Crystals that contain rhenium: band gap, formation energy and effective electron mass

Below are the band gap, formation energy and effective electron mass of 9 crystals that contain rhenium. All values come from PBEsol calculations run in VASP 6.6.1.

| crystal | structure | band gap (eV) | formation energy (eV/atom) | electron mass (mₑ) |
|---|---|---|---|---|
| Y2ReO5 | P4/n | 0.79 | -2.912 | 0.86 |
| Li5ReO6 | C2/m | 2.17 | -2.030 | 1.52 |
| BaNaRePbO6 | F-43m | 1.83 | -1.891 | 0.83 |
| CsReO4 | I4_1/amd | 4.16 | -1.857 | 2.29 |
| NaReO4 | I4_1/amd | 3.95 | -1.744 | 3.13 |
| CuReO4 | Fd-3m | 1.81 | -1.228 | 2.48 |
| AgAuRe2O8 | I-4 | 1.13 | -1.057 | 0.77 |
| AuReO4 | I4_1/a | 0.82 | -0.923 | 0.53 |
| CsReS4 | I4_1/amd | 0.90 | -0.520 | 0.77 |

For the effective electron mass, the range runs from 0.53 mₑ for AuReO4 up to 3.13 mₑ for NaReO4. Broadly speaking, the crystals whose effective electron mass is larger are also the ones whose band gap is larger. For Y2ReO5 against AgAuRe2O8 it works the other way: the larger effective electron mass belongs to Y2ReO5 (0.86 mₑ against 0.77 mₑ), but the band gap of Y2ReO5 is smaller (0.79 eV against 1.13 eV).